The following c-axis Drude plasma energy, c-axis product of resistivity and mean free path and density of states near the Fermi level of 8 crystals that contain aluminium come from calculations I ran in VASP with PBE.

```
crystal   structure  c-axis Drude plasma energy (eV)  c-axis product of resistivity and mean free path (×10⁻¹⁶ Ω m²)  DOS within 0.2 eV of the Fermi level (states/eV per atom)
AlCo2Cu        P3m1                            5.089                                                           10.64                                                       0.86
AlCu3Pt         R3m                            5.325                                                           14.44                                                       0.38
Ti2AlRh      P4/mmm                            3.591                                                           11.76                                                       1.10
AlCo3         P-6m2                            4.495                                                           16.73                                                       0.79
Al3NiAg         R3m                            7.087                                                            9.04                                                       0.49
Al2Cu        I4/mcm                            9.217                                                            6.69                                                       0.35
Al2NiCu       P-6m2                            7.111                                                            9.97                                                       0.39
TiAl2Ru3      P-3m1                            4.099                                                           11.63                                                       0.62
```

On the whole, the density of states near the Fermi level falls as the c-axis Drude plasma energy rises, though not for every pair. AlCo2Cu and TiAl2Ru3 go against this: AlCo2Cu has the higher c-axis Drude plasma energy of the two (5.089 eV against 4.099 eV), yet its density of states near the Fermi level is higher (0.86 states/eV per atom against 0.62 states/eV per atom). The 4 crystals that contain copper have a mean density of states near the Fermi level of 0.49 states/eV per atom, against 0.75 states/eV per atom for the others. The density of states near the Fermi level is highest for Ti2AlRh and lowest for Al2Cu.